What follows is a table of 10 films with (001) faces that contain oxygen. The mean nearest-neighbour distance and band gap in it were calculated at the PBEsol level with Quantum ESPRESSO.

| crystal | crystal structure | film | mean nearest-neighbour distance (Å) | band gap (eV) |
|---|---|---|---|---|
| VO2(001) | P4_2/mnm | 4.2 Å | 1.7995 | 0.000 |
| ZrTiO4(001) | P2_1 | 15.3 Å | 1.9371 | 2.424 |
| Zn3W3Se4O8(001) | – | 7 Å, Se at the surface | 1.9993 | 0.347 |
| Hf2N2O(001) | C2/c | 9.6 Å | 2.0227 | 0.720 |
| CsReO4(001) | I4_1/amd | 7.3 Å | 1.9490 | 4.400 |
| RuO2(001) | rutile | 4.6 Å | 1.8637 | 0.000 |
| YTaO4(001) | P2_1 | 10.6 Å | 2.0214 | 2.559 |
| Ba2CuO3(001) | Immm | 12.9 Å | 2.1811 | 0.000 |
| BaLa2HfO6(001) | P2_1/c | 17.4 Å | 2.1832 | 2.889 |
| Si5S2O8(001) | – | 9 Å, S at the surface | 1.6622 | 2.881 |

In this table I can't see any clear relation between mean nearest-neighbour distance and band gap. Compare ZrTiO4(001) and CsReO4(001). Their mean nearest-neighbour distance is almost equal, 1.9371 Å and 1.9490 Å, while the band gap is 2.424 eV for ZrTiO4(001) and 4.400 eV for CsReO4(001).